Crystals that contain platinum and their Poisson's ratio, elastic constant C12, volume per atom and elastic constant C44

The Poisson's ratio, elastic constant C12, volume per atom and elastic constant C44 given below for 10 crystals that contain platinum were obtained from PET-OMat-S calculations performed with UPET.

| crystal | Poisson's ratio | C12 (GPa) | volume per atom (Å³) | C44 (GPa) |
|---|---|---|---|---|
| CoNi6Pt (P4/mmm) | 0.3056 | 163.8 | 11.5 | 123.4 |
| Al5PtRh4 (P4/m) | 0.3169 | 104.8 | 13.8 | 101.7 |
| CrPt4 (I4/m) | 0.3295 | 147.0 | 15.0 | 107.9 |
| Co2NiPt (P3m1) | 0.3089 | 152.4 | 12.3 | 67.6 |
| Pt4W (I4/m) | 0.3360 | 190.7 | 15.5 | 135.4 |
| In2Pt (I4/mcm) | 0.3741 | 73.0 | 21.1 | 16.6 |
| FeCo6Pt (P4/mmm) | 0.2434 | 108.6 | 11.6 | 122.8 |
| CoPt7 (Fm-3m) | 0.3703 | 194.4 | 15.2 | 83.7 |
| Al4CoPt3 (R3) | 0.3125 | 129.9 | 14.2 | 73.2 |
| Ni2PdPt (R-3m) | 0.3177 | 146.2 | 13.4 | 74.7 |

Across the table, the volume per atom is largest for In2Pt (21.1 Å³) and smallest for CoNi6Pt (11.5 Å³). In most cases, a crystal whose volume per atom is larger also has a Poisson's ratio that is higher. Al4CoPt3 and Ni2PdPt depart from this trend: Al4CoPt3 has the larger volume per atom (14.2 Å³ against 13.4 Å³), yet its Poisson's ratio is lower (0.3125 against 0.3177). Although the volume per atom is nearly identical for CoNi6Pt (11.5 Å³) and FeCo6Pt (11.6 Å³), their Poisson's ratios differ markedly, at 0.3056 and 0.2434. The 5 crystals that contain cobalt have a mean volume per atom of 13.0 Å³, compared with 15.8 Å³ for the remainder.